## Films that contain aluminium and their computed ionisation energy, minimum direct gap and electron affinity

Below are ionisation energy, minimum direct gap and electron affinity of 13 films that contain aluminium. They come from PBE calculations run in GPAW.

| crystal | crystal structure | film | ionisation energy (eV) | minimum direct gap (eV) | electron affinity (eV) |
|---|---|---|---|---|---|
| AlGa3Bi2As2(010) | Cm | 8.6 Å | 4.56 | 0.76 | 3.80 |
| AlIn2N3(100) | Cmc2_1 | 10.3 Å | 5.16 | 0.80 | 4.36 |
| AlBN2(11-20) | R3m | 4.3 Å | 4.79 | 1.06 | 3.73 |
| AlGa2AsP2(11-20) | P3m1 | 9.8 Å | 5.32 | 1.24 | 4.36 |
| Al4SbAsP2(010) | Cm | 8.1 Å | 5.35 | 1.31 | 4.23 |
| AlGa2Sb3(11-20) | P3m1 | 4.4 Å | 4.94 | 1.32 | 3.83 |
| AlGaSbP(11-20) | R3m | 4.2 Å | 5.25 | 1.86 | 3.50 |
| Al3BP4(010) | Cm | 3.7 Å | 5.75 | 1.92 | 3.98 |
| GaAlN2(11-20) | P3m1 | 7.9 Å | 5.71 | 2.06 | 3.65 |
| Al2AsP(11-20) | R3m | 4.0 Å | 5.84 | 2.22 | 3.73 |
| Al2CO(11-20) | P-6m2 | 8.7 Å | 5.11 | 2.44 | 2.87 |
| AlInO3(100) | C2/m | 6.4 Å | 6.71 | 2.56 | 4.21 |
| AlB2N3(100) | Imm2 | 5.5 Å | 5.74 | 2.85 | 3.10 |

- The minimum direct gap ranges from 0.76 eV for AlGa3Bi2As2(010) to 2.85 eV for AlB2N3(100).
- Where the ionisation energy is higher, the minimum direct gap is usually larger too.
- The tendency does not hold for Al4SbAsP2(010) and Al2CO(11-20). Al4SbAsP2(010) has a higher ionisation energy (5.35 eV vs. 5.11 eV). Its minimum direct gap is nonetheless smaller (1.31 eV vs. 2.44 eV).
- The ionisation energy hardly separates AlIn2N3(100) (5.16 eV) from Al2CO(11-20) (5.11 eV). The minimum direct gap does, at 0.80 eV and 2.44 eV.